Using the unnamed code with r2SCAN, the lattice parameter a and formation energy were calculated for 8 crystals of space group Pbca. The table shows the results.

```
crystal,a (Å),formation energy (eV/atom)
ZnSb,6.22,-0.0629
CdSb,6.55,-0.1017
CdAs,6.04,-0.1626
NbBi2O6,5.40,-1.7980
NbSb2O6,5.19,-1.8667
VO2,5.09,-2.6233
NbO2,4.98,-2.7151
TiO2,5.13,-3.3274
```

Looking at the formation energy column, the highest value belongs to ZnSb (-0.0629 eV/atom) and the lowest to TiO2 (-3.3274 eV/atom). In most cases, a crystal with a higher formation energy also has a larger lattice parameter a.

ZnSb goes against this tendency. Its formation energy is higher than that of CdSb (-0.0629 eV/atom against -0.1017 eV/atom), yet its lattice parameter a, 6.22 Å, is smaller than the 6.55 Å of CdSb. For the 5 crystals that contain oxygen, the formation energy averages -2.4661 eV/atom. The other crystals average -0.1091 eV/atom.